Calculated values of band gaps for crystals of three elements

The following table gives the band gaps for 12 crystals of three elements. These values come from WC calculations carried out in PySCF. The calculations start from structures previously relaxed with LDA. Mean atomic masses are obtained from the formula and are not results of the calculations.

```
crystal,band gap (eV),mean atomic mass (u)
ZrHfO4 (P-4m2),4.33,56
LiTaO3 (R3c),3.85,47
LiNbO3 (R3c),3.46,30
K3ICl2 (P-6m2),3.45,53
TiBrCl (P4/nmm),0.87,54
Al2SbAs (R3m),0.56,63
In3AsP2 (P3m1),0.22,80
Ti3WN4 (P-3m1),0.00,48
Pt2SiGe (Pmn2_1),0.00,123
SiGeSn2 (Pmm2),0.00,85
WSiGe (Cmcm),0.00,95
Ru3WN4 (P-3m1),0.00,68
```

Crystals with a larger band gap tend to have a lower mean atomic mass. Compared with Ti3WN4, Al2SbAs has a larger band gap (0.56 eV against 0.00 eV) but a higher mean atomic mass (63 u against 48 u), contrary to the trend. Separating the 3 crystals that contain oxygen from the rest gives a mean band gap of 3.88 eV for this group and 0.57 eV for the remainder. Compared with measurement, band gaps from WC are usually too small.